### Computed mean nearest-neighbour distance, density of states near the Fermi level and Fermi velocity for crystals with the bcc structure

We report here the mean nearest-neighbour distance, density of states near the Fermi level and Fermi velocity of 10 crystals with the bcc structure, each calculated with LDA in Quantum ESPRESSO.

```
crystal  mean nearest-neighbour distance (Å)  DOS within 0.2 eV of the Fermi level (states/eV per atom)  mean Fermi velocity (×10⁵ m/s)
In                                    3.1644                                                        0.4                            15.8
Sn                                    3.2039                                                        0.6                            15.1
Tl                                    3.2798                                                        0.4                            13.0
Mg                                    3.0332                                                        0.4                            11.4
Cu                                    2.4221                                                        0.3                            11.0
Li                                    2.9116                                                        0.5                             8.1
Ru                                    2.5974                                                        1.9                             3.9
Ti                                    2.7420                                                        2.0                             3.3
Co                                    2.3653                                                        1.5                             3.1
Rh                                    2.6076                                                        2.4                             2.9
```

Tl shows the largest mean nearest-neighbour distance in the set, 3.2798 Å, and Co the smallest, 2.3653 Å. There is a clear tendency for the mean nearest-neighbour distance to be larger in crystals whose Fermi velocity is higher. Exceptions do occur. Cu has a higher Fermi velocity than Ti (11.0 ×10⁵ m/s against 3.3 ×10⁵ m/s), yet its mean nearest-neighbour distance is smaller (2.4221 Å against 2.7420 Å). A further exception is In compared with Tl: its Fermi velocity is higher (15.8 ×10⁵ m/s against 13.0 ×10⁵ m/s), yet its mean nearest-neighbour distance is smaller (3.1644 Å against 3.2798 Å).